Crystals of space group I4/mmm compared by formation energy, Poisson's ratio and elastic constant C13

This table brings together 20 crystals of space group I4/mmm and their formation energy, Poisson's ratio and elastic constant C13. The numbers come from SevenNet-l3i5 calculations run in SevenNet 0.13.0.

```
crystal	formation energy (eV/atom)	Poisson's ratio	C13 (GPa)
YSc2AlN4	-1.5654	0.233	114.54
YSc2GaN4	-1.3514	0.256	128.45
HfTa2C3	-0.7783	0.260	123.94
YSc2InN4	-1.2775	0.263	122.31
TiTa2V2C5	-0.5863	0.273	128.60
Na2CuO2	-1.0609	0.276	23.24
Mg4CdO5	-2.2859	0.276	101.42
La2AsO2	-2.7117	0.281	18.68
Ba5Se4O	-2.0570	0.283	16.37
FeCo2Ni	-0.0568	0.299	152.28
Ni4Ir5	0.0267	0.316	205.78
AlNi7	-0.2153	0.332	170.66
Pb3SeS2	-0.5454	0.334	19.48
Co2Cu	0.0379	0.342	170.03
BaRuBi2	-0.3494	0.346	31.12
ZrMo2Si2	-0.5635	0.366	132.77
Ni4Ru5	0.1178	0.377	249.32
Al6Co	-0.2056	0.380	76.32
Ta3NbAl4	-0.2979	0.414	135.97
Ni2RuSi6	-0.4090	0.427	170.41
```

Looking down the Poisson's ratio column, the largest value belongs to Ni2RuSi6 (0.427) and the smallest to YSc2AlN4 (0.233). If you sort the crystals by formation energy, the Poisson's ratio generally climbs along with it, if not at every single step. FeCo2Ni goes against this: its formation energy is higher than that of ZrMo2Si2 (-0.0568 eV/atom against -0.5635 eV/atom), yet its Poisson's ratio is lower (0.299 against 0.366). With only one element changing down its group, the Poisson's ratio climbs steadily: YSc2AlN4 0.233, YSc2GaN4 0.256, YSc2InN4 0.263. The mean Poisson's ratio is 0.383 among the 3 crystals that contain ruthenium, compared with 0.305 among the rest.